### Calculated static permittivity and minimum direct gap of crystals that contain magnesium

Values: static permittivity and minimum direct gap of 20 crystals that contain magnesium, obtained from PBE calculations run in VASP. These calculations do not show whether all of these crystals can be made. Some exist only on paper.

```
crystal            static relative permittivity  minimum direct gap (eV)
MgO (zinc blende)                          5.99                     3.48
Mg3Se2S (I-4m2)                            7.11                     2.69
Mg6TeSe5 (P3m1)                            7.56                     1.57
Mg4Te3Se (P-43m)                           7.90                     2.08
MgCdC2O6 (R-3)                             8.31                     4.34
MgHgF4 (Cmmm)                              8.47                     2.35
MgCd2S3 (P3m1)                             8.76                     1.52
MgCN2 (R-3m)                               8.81                     4.64
Mg2TiO4 (spinel)                          10.27                     4.36
MgF2 (fluorite)                           10.77                     6.84
MgSc2N2F2 (F-43m)                         10.85                     2.20
SrMgH4 (Cmc2_1)                           13.18                     3.27
Mg4ZnO5 (C2/m)                            13.19                     3.68
CaMgC4 (Cm)                               14.14                     2.96
SrMg2Sb2 (P-3m1)                          16.37                     1.50
MgZnO2 (P4/mmm)                           17.68                     2.60
MgTe (NiAs type)                          20.83                     1.77
MgZn2O3 (P-3m1)                           21.74                     1.70
Ca2MgMoO6 (I4/m)                          44.04                     2.37
MgTiO3 (R3m)                              61.39                     3.14
```

MgTiO3 has the highest static permittivity in the table, 61.39, and MgO the lowest, 5.99. No clear link between static permittivity and minimum direct gap appears in these values.